Calculations with DD-r2SCANH, performed in VASP 6.6.1, yield the maximum atomic spin moment and gap between filled and empty levels of the 7 point defects in crystals that contain oxygen listed below. Before these calculations, the structures were relaxed with r2SCAN.

| crystal | crystal structure | defect | max. spin moment of an atom (μB) | gap between filled and empty levels (eV) |
|---|---|---|---|---|
| SnO2 | P4_2/mnm | Mo-doped, cell of 24 atoms | 1.718 | 1.99 |
| TiO2 | I4_1/amd | Ag-doped, cell of 30 atoms | 0.357 | 1.91 |
| BaWO4 | I4_1/a | Cs-doped, cell of 24 atoms | 0.465 | 1.66 |
| ZrO2 | Pca2_1 | 12.5% Cd | 0.526 | 1.57 |
| SiSn6O8 | F-43m | 16.7% Bi | 0.368 | 1.03 |
| AlCuO2 | P6_3/mmc | As-doped, cell of 32 atoms | 0.243 | 0.00 |
| MgTiO3 | R3c | Ta-doped, cell of 40 atoms | 0.245 | 0.00 |

Crystals with a larger maximum atomic spin moment tend to have a larger gap between filled and empty levels as well. A counterexample is provided by ZrO2 with 12.5% Cd and Ag-doped TiO2. The maximum atomic spin moment is 0.526 μB for ZrO2 with 12.5% Cd and 0.357 μB for Ag-doped TiO2, so that of ZrO2 with 12.5% Cd is larger. The gap between filled and empty levels is 1.57 eV for ZrO2 with 12.5% Cd and 1.91 eV for Ag-doped TiO2, so that of ZrO2 with 12.5% Cd is smaller.